Mean nearest-neighbour distance and Fermi velocity across crystals that contain magnesium

Calculations with LDA in ABINIT supplied the mean nearest-neighbour distance and Fermi velocity shown for the 10 crystals that contain magnesium in this table. The mean atomic mass in the table is not a calculated result but follows directly from the chemical formula.

| crystal | structure | mean nearest-neighbour distance (Å) | mean Fermi velocity (×10⁵ m/s) | mean atomic mass (u) |
|---|---|---|---|---|
| MgInAg2 | Heusler | 2.8383 | 14.52 | 88.72 |
| MgAg | CsCl type | 2.8030 | 12.82 | 66.09 |
| MgAgBi | half-Heusler | 2.8417 | 8.52 | 113.72 |
| MgPdBi | half-Heusler | 2.7591 | 8.66 | 113.23 |
| MgCuBi | half-Heusler | 2.7121 | 7.96 | 98.94 |
| Li2MgIn | Heusler | 2.8213 | 10.16 | 38.25 |
| MgAgSb | half-Heusler | 2.7735 | 7.30 | 84.64 |
| LiMgBi | half-Heusler | 2.7682 | 6.68 | 80.08 |
| MgNiBi | half-Heusler | 2.6470 | 7.03 | 97.33 |
| MgInNi2 | Heusler | 2.6066 | 6.05 | 64.13 |

Of the crystals in the table, MgInAg2 has the highest Fermi velocity, at 14.52 ×10⁵ m/s, and MgInNi2 has the lowest, at 6.05 ×10⁵ m/s. The mean nearest-neighbour distance and the Fermi velocity move largely in step, and a higher Fermi velocity is found mostly among the crystals whose mean nearest-neighbour distance is larger. Among the crystals that break the pattern are MgAgBi and MgAg, where a larger mean nearest-neighbour distance for MgAgBi (2.8417 Å against 2.8030 Å) goes with a lower Fermi velocity (8.52 ×10⁵ m/s against 12.82 ×10⁵ m/s). Another departure from the trend appears with MgAgSb and MgPdBi. Although the mean nearest-neighbour distance of MgAgSb is larger (2.7735 Å compared with 2.7591 Å for MgPdBi), its Fermi velocity (7.30 ×10⁵ m/s) is lower than that of MgPdBi (8.66 ×10⁵ m/s). A mean Fermi velocity of 7.69 ×10⁵ m/s is found for the 6 crystals that have the half-Heusler structure, compared with 10.89 ×10⁵ m/s for all other entries.